We calculated the minimum direct gap, volume per atom and width of the top valence band of 7 crystals that contain iodine. The method was PBEsol, and the program was the unnamed code. The mean atomic mass is not a calculated result. It follows from the formula.

```
crystal	minimum direct gap (eV)	volume per atom (Å³)	mean atomic mass (u)	top valence band width (eV)
AgI (rock salt)	2.5	26.81	117	2.8
CuI (zinc blende)	1.2	26.19	95	1.7
Ag3SI (Pm-3m)	0.9	23.08	97	1.7
CdI2 (CdI2 type)	2.6	32.61	122	1.5
CrI3 (BiI3 type)	1.1	29.77	108	0.9
TlSnI3 (Cmcm)	1.5	38.44	141	0.8
KI (zinc blende)	4.0	60.48	83	0.1
```

KI has the largest minimum direct gap in the table, 4.0 eV. Ag3SI has the smallest, 0.9 eV. Crystals with a larger volume per atom mostly have a larger minimum direct gap as well. There are exceptions. Compare CrI3 and AgI: volume per atom 29.77 Å³ and 26.81 Å³, minimum direct gap 1.1 eV and 2.5 eV. Here the crystal with the larger volume per atom has the smaller minimum direct gap, against the trend.